The lattice parameter a and density of 8 crystals of space group P3_221 fill the table below. None of these numbers is measured. SevenNet computes them all with SevenNet-l3i5+D3(BJ).

| crystal | a (Å) | density (g/cm³) |
|---|---|---|
| AlSbO4 | 5.1131 | 4.0 |
| AlNO4 | 4.5301 | 2.8 |
| HgSe | 4.2773 | 8.9 |
| AlBiO4 | 5.0270 | 5.7 |
| SiO2 | 4.9176 | 2.6 |
| GeO2 | 5.0045 | 4.2 |
| CO2 | 4.1191 | 3.2 |
| SnO2 | 5.2033 | 5.1 |

We find no obvious pattern linking the lattice parameter a to the density across the table. SnO2 has the largest lattice parameter a in the table, 5.2033 Å, while CO2 has the smallest, 4.1191 Å.